The values of mean nearest-neighbour distance and minimum direct gap shown here for 9 crystals of space group C2/m that contain selenium come from PBE calculations carried out in VASP. Unlike the other columns, the mean atomic mass comes straight from the formula rather than from the calculations.

| crystal | mean nearest-neighbour distance (Å) | minimum direct gap (eV) | mean atomic mass (u) |
|---|---|---|---|
| Mg6ZnCdSe8 | 2.74 | 0.6 | 60 |
| Pb3TeSe2 | 3.13 | 0.6 | 151 |
| Pb4SeS3 | 3.02 | 0.5 | 125 |
| Pb5SeS4 | 3.00 | 0.5 | 124 |
| As4TeSeO4 | 2.02 | 0.4 | 57 |
| TlBiTeSe | 3.12 | 0.4 | 155 |
| Pb6Se5O | 2.87 | 0.4 | 138 |
| Zr3HfSe8 | 2.69 | 0.3 | 90 |
| Ge6Te3Se2S | 2.84 | 0.3 | 84 |

In this set, As4TeSeO4 has the smallest mean nearest-neighbour distance, at 2.02 Å, and Pb3TeSe2 the largest mean nearest-neighbour distance, at 3.13 Å. Broadly speaking, crystals whose mean nearest-neighbour distance is larger mostly have a higher mean atomic mass too. This does not hold for Mg6ZnCdSe8 and Zr3HfSe8. The mean nearest-neighbour distance of Mg6ZnCdSe8 is larger (2.74 Å against 2.69 Å), but its mean atomic mass of 60 u is lower than the 90 u of Zr3HfSe8. The mean nearest-neighbour distance of Pb6Se5O and of Ge6Te3Se2S is nearly identical, at 2.87 Å and 2.84 Å, yet the mean atomic mass is 138 u for Pb6Se5O and 84 u for Ge6Te3Se2S.